For 15 films with (001) faces, mean nearest-neighbour distance and surface energy were calculated with UPET 0.3.1 at the PET-OMat-S level, and the results are collected below.

```
crystal       crystal structure    film  mean nearest-neighbour distance (Å)  surface energy (J/m²)
ZrAs2(001)                 Pnma  13.7 Å                                2.685                   1.17
VO2(001)               P4_2/mnm   5.6 Å                                1.835                   1.23
W2MoSi6(001)               C222  13.3 Å                                2.511                   1.64
PtBi2(001)                 Pa-3   3.4 Å                                2.698                   0.53
NiGe(001)                  Pnma   8.6 Å                                2.367                   1.24
LiCl(001)             rock salt  12.9 Å                                2.515                   0.12
NiAs2(001)                 Pnnm   7.1 Å                                2.286                   0.96
PtGe2(001)                 Pnnm   7.3 Å                                2.492                   0.92
NiRuGe2(001)             P2_1/m  18.9 Å                                2.408                   1.44
CaSi(001)                  Cmcm   7.7 Å                                2.736                   0.84
K(001)                      bcc  13.0 Å                                4.537                   0.08
Ni(001)                     fcc   7.0 Å                                2.440                   2.45
Co2Pd(001)                 Immm  11.9 Å                                2.496                   2.51
PdSn4(001)                 Ccce   6.5 Å                                2.679                   0.54
SnSe(001)             rock salt  12.1 Å                                2.773                   0.06
```

As a rule, a larger mean nearest-neighbour distance goes along with a lower surface energy in this table. Against this trend, W2MoSi6(001) has a larger mean nearest-neighbour distance than NiAs2(001) (2.511 Å and 2.286 Å), but its surface energy of 1.64 J/m² is higher than the 0.96 J/m² of NiAs2(001). With almost equal mean nearest-neighbour distances, 2.408 Å for NiRuGe2(001) and 2.440 Å for Ni(001), the two still differ in surface energy: 1.44 J/m² against 2.45 J/m². For surface energy, the range runs from 0.06 J/m² for SnSe(001) up to 2.51 J/m² for Co2Pd(001).